A table of maximum gap near the Fermi level, distance to the site's neighbours and substitution energy for point defects in crystals that contain selenium

Below you will find 6 point defects in crystals that contain selenium. Their maximum gap near the Fermi level, distance to the site's neighbours and substitution energy were calculated with optB88-vdW, and CP2K was the program used.

| crystal | crystal structure | defect | max. gap near the Fermi level (eV) | mean distance to neighbours (Å) | substitution energy (eV) |
|---|---|---|---|---|---|
| WMoTeSe3 | Cm | As-doped, cell of 24 atoms | 0.6 | 2.55 | 1.38 |
| Hf2SeS3 | P3m1 | In-doped, cell of 24 atoms | 0.6 | 2.64 | 4.61 |
| W3MoTe2Se6 | Pmm2 | I-doped, cell of 24 atoms | 0.5 | 2.81 | 0.75 |
| Hf3Se5S | – | Te-doped, sheet, cell of 36 atoms | 0.7 | 2.90 | 1.51 |
| Sb2TeSe2 | R3m | S-doped, cell of 35 atoms | 0.4 | 3.02 | -0.16 |
| PbSe | rock salt | S-doped, cell of 32 atoms | 0.5 | 3.09 | -0.20 |

Looking down the column, Te-doped Hf3Se5S has the largest maximum gap near the Fermi level in the table (0.7 eV), while S-doped Sb2TeSe2 has the smallest (0.4 eV). Next, compare maximum gap near the Fermi level and substitution energy. In this table, a larger maximum gap near the Fermi level usually goes along with a higher substitution energy. Looking closely, Te-doped Hf3Se5S and In-doped Hf2SeS3 do not fit the pattern. The maximum gap near the Fermi level is 0.7 eV for Te-doped Hf3Se5S and 0.6 eV for In-doped Hf2SeS3, while the substitution energy is 1.51 eV for Te-doped Hf3Se5S and 4.61 eV for In-doped Hf2SeS3, so the substitution energy of Te-doped Hf3Se5S is lower.

Here every defect is neutral, and the energies assume that atoms are exchanged with the pure elements.